Table of band gap, volume per atom and formation energy for crystals that contain hafnium

For 9 crystals that contain hafnium, the band gap, volume per atom and formation energy given below were calculated with MS0 using VASP. The mean atomic mass is given by the composition alone and requires no calculation of the crystal.

```
crystal            band gap (eV)  mean atomic mass (u)  volume per atom (Å³)  formation energy (eV/atom)
MgHfO3 (R-3)                5.60                 50.16                11.343                     −3.3830
ZrHf3O8 (I-42m)             5.00                 62.89                11.091                     −3.7012
Mg2HfTiO6 (R3)              4.35                 37.10                10.788                     −3.2951
Hf2N2O (I4/mmm)             2.23                 80.20                17.028                     −2.3733
ZrHfN2O (I4mm)              2.14                 62.75                17.370                     −2.3457
HfTiN2O (I4mm)              1.48                 54.07                15.623                     −2.2160
HfSe2 (P2_1/c)              0.83                112.14                23.297                     −1.2397
Hf3TiSe8 (P1)               0.60                101.26                22.770                     −1.1761
HfCo2Si2 (I4/mmm)           0.00                 70.51                12.925                     −0.6585
```

The formation energy ranges from −3.7012 eV/atom for ZrHf3O8 to −0.6585 eV/atom for HfCo2Si2. A higher formation energy tends to go with a smaller band gap, although not in every case. One departure from the trend concerns MgHfO3 and ZrHf3O8. The formation energy is −3.3830 eV/atom for MgHfO3 and −3.7012 eV/atom for ZrHf3O8, while the band gap is 5.60 eV and 5.00 eV respectively, so the band gap of MgHfO3 is larger. Averaged over the 6 crystals that contain oxygen, the formation energy is −2.8857 eV/atom, compared with −1.0248 eV/atom for the remaining entries.